Lattice parameter a, band gap and density of crystals with the half-Heusler structure that contain antimony

What follows are the calculated lattice parameter a, band gap and density of 6 crystals with the half-Heusler structure that contain antimony. The method was MS2, and the program was GPAW. The mean atomic mass needs no simulation. Each formula determines it.

| crystal | a (Å) | mean atomic mass (u) | band gap (eV) | density (g/cm³) |
|---|---|---|---|---|
| TaFeSb | 5.88 | 120 | 0.89 | 11.712 |
| LuNiSb | 6.16 | 118 | 0.25 | 10.095 |
| NbFeSb | 5.89 | 90 | 0.73 | 8.790 |
| VFeSb | 5.73 | 76 | 0.80 | 8.056 |
| YNiSb | 6.28 | 90 | 0.34 | 7.219 |
| ScNiSb | 6.04 | 75 | 0.26 | 6.783 |

Look down the table, and a pattern appears. A larger lattice parameter a generally goes with a smaller band gap. Compare TaFeSb with VFeSb. The lattice parameter a is 5.88 Å for TaFeSb and 5.73 Å for VFeSb. The band gap is 0.89 eV for TaFeSb and 0.80 eV for VFeSb. So TaFeSb has the larger lattice parameter a but the larger band gap.